Computed work function and surface energy of films with (001) faces

I ran PBEsol calculations in GPAW for 7 films with (001) faces, and the table collects the resulting work function and surface energy.

\begin{tabular}{lrrrr}
\hline
crystal & crystal structure & film & work function (eV) & surface energy (J/m²) \\
\hline
Hf3C2N(001) & I4/mmm & 20.6 Å & 3.41 & 2.02 \\
Nb(001) & bcc & 9.8 Å & 3.67 & 2.61 \\
AuPdSn6Bi2(001) & P2 & 5.9 Å & 3.89 & 0.39 \\
Ta3Si4Ge2(001) & C222 & 19.9 Å & 4.29 & 2.61 \\
PdPtSiGe(001) & P2\_1/m & 6.1 Å & 4.49 & 1.25 \\
NiAs2(001) & C2/c & 7.9 Å & 4.83 & 1.13 \\
Pt(001) & fcc & 7.8 Å & 5.75 & 2.20 \\
\hline
\end{tabular}

The surface energy does not say much about the work function here. The two do not follow any clear pattern.